### Computed maximum zone-centre phonon frequency without LO shift and density in crystals of space group P6_3mc

Calculations with PBEsol in the unnamed plane-wave code give the maximum zone-centre phonon frequency without LO shift and density of the 10 crystals of space group P6_3mc listed here.

| crystal | max. phonon at Γ, no LO shift (cm⁻¹) | density (g/cm³) |
|---|---|---|
| ZnHgSe2 | 225.05 | 6.92 |
| Ge3Sn | 257.03 | 5.44 |
| HgS | 285.14 | 7.62 |
| LiZnGe | 321.75 | 5.07 |
| CuS | 332.86 | 4.71 |
| HfTiMoC | 660.19 | 9.46 |
| VBC2 | 785.77 | 4.06 |
| ScAl2N3 | 809.27 | 3.35 |
| Al2InN3 | 830.54 | 4.84 |
| CuGeSN | 1050.24 | 3.86 |

As a rule, a higher density goes with a lower maximum zone-centre phonon frequency without LO shift, though the pattern is not strict. One counterexample is HfTiMoC, whose density of 9.46 g/cm³ is higher than that of Ge3Sn (5.44 g/cm³), although its maximum zone-centre phonon frequency without LO shift, 660.19 cm⁻¹, is higher than the 257.03 cm⁻¹ of Ge3Sn. Of the crystals in the table, CuGeSN has the highest maximum zone-centre phonon frequency without LO shift at 1050.24 cm⁻¹, and ZnHgSe2 has the lowest, at 225.05 cm⁻¹.